### Calculated elastic constant C12, elastic constant C11 and elastic constant C44 of crystals of four elements

I ran PET-OMAD-S calculations in UPET for 18 crystals of four elements, and the table gives the resulting elastic constant C12, elastic constant C11 and elastic constant C44.

| crystal | structure | C12 (GPa) | C11 (GPa) | C44 (GPa) |
|---|---|---|---|---|
| Ba2ZrTiO6 | Fm-3m | 92.1 | 297 | 97 |
| ScCdPS | R3m | 55.0 | 78 | 7 |
| Mg6Te2SeS3 | P3m1 | 39.3 | 67 | 10 |
| Cd5Te2SeS2 | I-4m2 | 30.2 | 76 | 21 |
| ScAlGa4N6 | P3m1 | 118.8 | 302 | 57 |
| TiAlWC | P6_3mc | 95.1 | 306 | 135 |
| LaTlAsCl | R3m | 24.2 | 53 | 7 |
| HfVMoC2 | R3m | 111.2 | 408 | 76 |
| Mg2CdAsCl3 | P4/mmm | 22.8 | 97 | 26 |
| Al3NiPtRh | P4mm | 147.0 | 223 | 102 |
| Mg2TiGeSe6 | R3 | 53.9 | 98 | 20 |
| Al2GaIn2As5 | R3m | 39.8 | 106 | 26 |
| Pb4Te2SeS | P4/mmm | 5.9 | 126 | 9 |
| ZrZnCu2S4 | I-42m | 78.3 | 102 | 22 |
| CaMg2BiP | P3m1 | 34.2 | 82 | 35 |
| Ga7Sb3AsP3 | R3 | 37.6 | 117 | 32 |
| Si3GeSnC3 | R3m | 79.5 | 234 | 78 |
| Sr2ScNbO6 | P4/mmm | 75.1 | 329 | 61 |

On the whole, the elastic constant C11 follows the elastic constant C44: where the elastic constant C44 is higher, the elastic constant C11 is usually higher too. An exception is CaMg2BiP: its elastic constant C44 (35 GPa) is higher than that of Pb4Te2SeS (9 GPa), yet its elastic constant C11 (82 GPa) is lower than that of Pb4Te2SeS (126 GPa). At the upper end of the elastic constant C11 values is HfVMoC2 with 408 GPa. At the lower end is LaTlAsCl with 53 GPa.